Crystals of space group C2 that contain oxygen compared by longitudinal speed of sound and volume per atom

Each row of the table belongs to one of 12 crystals of space group C2 that contain oxygen and shows its longitudinal speed of sound and volume per atom, as the unnamed code calculates them with PBE.

| crystal | longitudinal speed of sound (km/s) | volume per atom (Å³) |
|---|---|---|
| Zr2GeO6 | 2.725 | 21.729 |
| Ge2SnO6 | 3.502 | 15.675 |
| Si3GeO8 | 4.924 | 15.322 |
| V2MnCdO7 | 5.053 | 13.623 |
| MgZn3Cd2O6 | 5.307 | 13.662 |
| Hf3GeO8 | 5.351 | 28.108 |
| Mg2Zn3CdO6 | 5.857 | 12.926 |
| Sc2B2S5O | 6.380 | 17.610 |
| LaScSi2O7 | 7.118 | 13.062 |
| ScInSi2O7 | 7.664 | 12.108 |
| ScGaSi2O7 | 8.123 | 11.179 |
| ScAlSi2O7 | 8.874 | 10.732 |

When we move to crystals whose longitudinal speed of sound is higher, the volume per atom mostly becomes smaller. The tendency does not hold for Sc2B2S5O and V2MnCdO7. Although Sc2B2S5O has a higher longitudinal speed of sound (6.380 km/s against 5.053 km/s), its volume per atom is larger than that of V2MnCdO7 (17.610 Å³ against 13.623 Å³).

The longitudinal speed of sound drops steadily as we replace one element by the next one down its group: ScAlSi2O7 8.874 km/s, ScGaSi2O7 8.123 km/s, ScInSi2O7 7.664 km/s. Crystals that contain scandium, 5 in this table, reach a mean longitudinal speed of sound of 7.632 km/s, while the others average 4.674 km/s. These calculations leave open whether every crystal here can be made. Some of them exist only on paper.